For 14 crystals that contain lithium, the shear modulus, density and Debye temperature below were calculated with PET-OMat-S in UPET.

\begin{tabular}{lrrr}
\hline
crystal & shear modulus (GPa) & density (g/cm³) & elastic Debye temperature (K) \\
\hline
NaLiGa2Se4 (C222\_1) & 10.53 & 3.73 & 186.9 \\
LiAl2AgTe4 (I-4) & 14.68 & 4.55 & 190.4 \\
Li2AlGaTe4 (Pc) & 13.62 & 4.20 & 191.0 \\
LiAgPbN2 (P-4m2) & 15.43 & 7.42 & 194.1 \\
LiHg (CsCl type) & 24.92 & 9.30 & 202.7 \\
LiInCo4Se8 (F-43m) & 16.10 & 5.88 & 205.3 \\
LiPSe2 (C2/m) & 12.81 & 3.77 & 218.1 \\
Li18Si3Pb5 (P3m1) & 16.93 & 4.38 & 247.8 \\
Li4Zr3Ti (I4mm) & 16.69 & 3.43 & 263.7 \\
Li3In (Fm-3m) & 14.26 & 3.09 & 270.0 \\
Li2Zn (P6/mmm) & 17.20 & 2.88 & 325.7 \\
Li2FeO3 (Cmc2\_1) & 22.08 & 2.92 & 411.7 \\
LiCrS2 (C2/m) & 37.35 & 3.22 & 447.5 \\
Li3FeN2 (Ibam) & 67.15 & 3.20 & 723.6 \\
\hline
\end{tabular}

LiHg has the highest density in the table (9.30 g/cm³), and Li2Zn has the lowest (2.88 g/cm³). Crystals with a higher density mostly have a lower Debye temperature. Compare LiInCo4Se8 and NaLiGa2Se4: the density is 5.88 g/cm³ against 3.73 g/cm³, the Debye temperature 205.3 K against 186.9 K, so LiInCo4Se8 combines a higher density with a Debye temperature that is higher. Another pair runs against the tendency: LiHg has the higher density (9.30 g/cm³, against 4.55 g/cm³ for LiAl2AgTe4) but the higher Debye temperature (202.7 K, against 190.4 K). For LiCrS2 and Li3FeN2, the density is close (3.22 g/cm³, 3.20 g/cm³), while the Debye temperature is not (447.5 K, 723.6 K).